### Computed density of states at the Fermi level and surface energy across films that contain niobium

Listed here are 6 films that contain niobium with their density of states at the Fermi level and surface energy, each obtained from a PBEsol calculation in VASP 6.6.1.

```
crystal,crystal structure,film,DOS at the Fermi level (states/eV per atom),surface energy (J/m²)
Ta5Nb(100),P2/m,11.3 Å,1.12,2.91
TaNbN2(11-20),P-6m2,10.3 Å,0.26,2.88
TaNbC2(11-20),P-6m2,5.5 Å,0.26,2.30
Ta2NbGe6(001),C222,20.2 Å,0.60,2.04
TiNbS4(010),Cmmm,8.4 Å,0.62,0.37
TaNbSe8(110),P422,16.7 Å,0.31,0.18
```

As far as this table goes, knowing the density of states at the Fermi level says little about the surface energy.